**Minimum direct gap, mean nearest-neighbour distance and density for crystals that contain gallium**

The following table gives minimum direct gap, mean nearest-neighbour distance and density for 7 crystals that contain gallium. These are calculated values, obtained with GPAW 26.7.0 at the revPBE+D3 level. The mean atomic mass column comes from the formula alone and involves no calculation.

| crystal | structure | minimum direct gap (eV) | mean nearest-neighbour distance (Å) | mean atomic mass (u) | density (g/cm³) |
|---|---|---|---|---|---|
| Ga2SeS | P6_3mc | 1.0 | 2.424 | 62.6 | 4.409 |
| GaAlAs2 | Pmc2_1 | 1.0 | 2.467 | 61.6 | 4.391 |
| GaSBr | Pmmn | 1.5 | 2.476 | 60.6 | 4.336 |
| GaN | zinc blende | 1.6 | 1.979 | 41.9 | 5.822 |
| GaAlP2 | Pmc2_1 | 1.7 | 2.372 | 39.7 | 3.175 |
| GaN | wurtzite | 1.7 | 1.979 | 41.9 | 5.816 |
| GaAlN2 | Pmc2_1 | 2.9 | 1.916 | 31.2 | 4.614 |

The data suggest that the minimum direct gap is generally smaller for crystals with a higher mean atomic mass. Down one group of the periodic table, the minimum direct gap drops step by step: GaAlN2 2.9 eV, GaAlP2 1.7 eV, GaAlAs2 1.0 eV.